**Band gaps of crystals of two elements**

VASP 6.6.1 was used to calculate band gaps at the MGGAC level for 10 crystals of two elements, and the table reports the values obtained. The geometries are those obtained from an earlier relaxation with r2SCAN+D3(BJ). The column for mean atomic mass is derived from the composition alone.

| crystal | structure | band gap (eV) | mean atomic mass (u) |
|---|---|---|---|
| GeF4 | C2/c | 6.984 | 29.72 |
| SeO2 | Aea2 | 1.786 | 36.99 |
| CS2 | rutile | 3.517 | 25.38 |
| AsS2 | C2/m | 1.621 | 46.35 |
| AuCl3 | P2_1/c | 1.678 | 75.83 |
| SiF4 | C2/c | 9.472 | 20.82 |
| InTe | P-6m2 | 1.369 | 121.21 |
| InSe | R3m | 1.615 | 96.90 |
| BiS2 | C2/m | 1.686 | 91.03 |
| TaS2 | R-3m | 0.000 | 81.69 |

On the whole, mean atomic mass decreases as band gap increases. Entries with a larger band gap mostly show a lower mean atomic mass. InSe and TaS2 deviate from this tendency. InSe has the larger band gap of the two (1.615 eV against 0.000 eV), yet its mean atomic mass is higher than that of TaS2 (96.90 u against 81.69 u). A close match in band gap between AsS2 and InSe (1.621 eV, 1.615 eV) is accompanied by a clear difference in mean atomic mass (46.35 u, 96.90 u). Of all entries, SiF4 has the largest band gap, 9.472 eV, and TaS2 the smallest, 0.000 eV.